### Lattice parameter a, lattice parameter b and formation energy computed for crystals of space group Pmmm

The table below lists the lattice parameter a, lattice parameter b and formation energy of 13 crystals of space group Pmmm, calculated with revPBE in SIESTA 5.4.2. Note on the columns: the mean atomic mass is obtained from the formula, not from the calculations.

```
crystal	mean atomic mass (u)	a (Å)	b (Å)	formation energy (eV/atom)
YAl2InN4	39	3.23	4.590	-0.665
SrCoSO	49	3.96	4.150	-1.182
BaSrZrTiO6	46	4.14	5.806	-3.169
TiAlCoIr	82	3.30	4.067	-0.701
SrNiSO	49	3.97	4.124	-1.175
Al3InN4	31	3.00	4.309	-0.725
KNaTaNbO6	43	4.02	5.690	-2.496
SrCuSO	50	3.92	4.358	-1.181
Y3InN4	55	3.47	4.911	-1.302
TiAlCoNi	48	2.92	4.142	-0.493
TiAlCoPt	82	3.34	4.110	-0.671
Na3InO2	36	3.52	4.545	-0.943
TiAlCoCu	49	3.02	4.107	-0.295
```

The formation energy and the lattice parameter a tend to run in opposite directions: where the formation energy is higher, the lattice parameter a is usually smaller. The trend does not hold for every pair. SrNiSO has the higher formation energy (−1.175 eV/atom against −1.302 eV/atom), yet its lattice parameter a is larger than that of Y3InN4 (3.97 Å against 3.47 Å). Likewise, YAl2InN4 has a higher formation energy than Al3InN4, −0.665 eV/atom against −0.725 eV/atom, while the lattice parameter a of YAl2InN4 is larger than that of Al3InN4, 3.23 Å against 3.00 Å. Averaged over the 6 crystals that contain aluminium, the formation energy is −0.592 eV/atom, compared with −1.635 eV/atom for the remaining crystals. Whether every crystal in the list can be made is not decided by such calculations. Some of them are purely hypothetical.